Crystals of two elements: density of states near the Fermi level and density from calculations

For 12 crystals of two elements we calculated the density of states near the Fermi level and density with r2SCAN in VASP, and the table collects the results. Unlike the other columns, the mean atomic mass is fixed by the formula alone.

\begin{tabular}{lrrrr}
\hline
crystal & structure & DOS within 0.2 eV of the Fermi level (states/eV per atom) & mean atomic mass (u) & density (g/cm³) \\
\hline
Si2C & I4\_1/amd & 0.14 & 23 & 2.884 \\
Si3C & C2/m & 0.07 & 24 & 2.704 \\
Si4C & R3m & 0.09 & 25 & 2.595 \\
MnO & wurtzite & 0.05 & 35 & 4.334 \\
Ge2C & Imm2 & 0.03 & 52 & 5.797 \\
SiSn & Iba2 & 0.15 & 73 & 4.944 \\
LaS & rock salt & 0.55 & 85 & 5.577 \\
Ta3Ga2 & P4/mbm & 0.30 & 136 & 13.771 \\
Ag2Pb3 & P-3m1 & 0.44 & 167 & 10.411 \\
NbW6 & C2/m & 0.35 & 171 & 17.520 \\
NbW7 & P-4m2 & 0.44 & 172 & 17.450 \\
Ta3Au & Pm-3n & 1.36 & 185 & 17.334 \\
\hline
\end{tabular}

The density of states near the Fermi level spans from 0.03 states/eV per atom for Ge2C up to 1.36 states/eV per atom for Ta3Au. The density of states near the Fermi level and the mean atomic mass mostly go up together here. Where the density of states near the Fermi level is higher, the mean atomic mass is usually higher too.

Not every pair fits. For Si2C the density of states near the Fermi level is 0.14 states/eV per atom and for Ge2C it is 0.03 states/eV per atom, so Si2C is ahead there. Its mean atomic mass, however, is lower: 23 u for Si2C, 52 u for Ge2C. A quick split helps here: the 4 crystals that contain carbon come to 0.08 states/eV per atom in mean density of states near the Fermi level, the others to 0.46 states/eV per atom.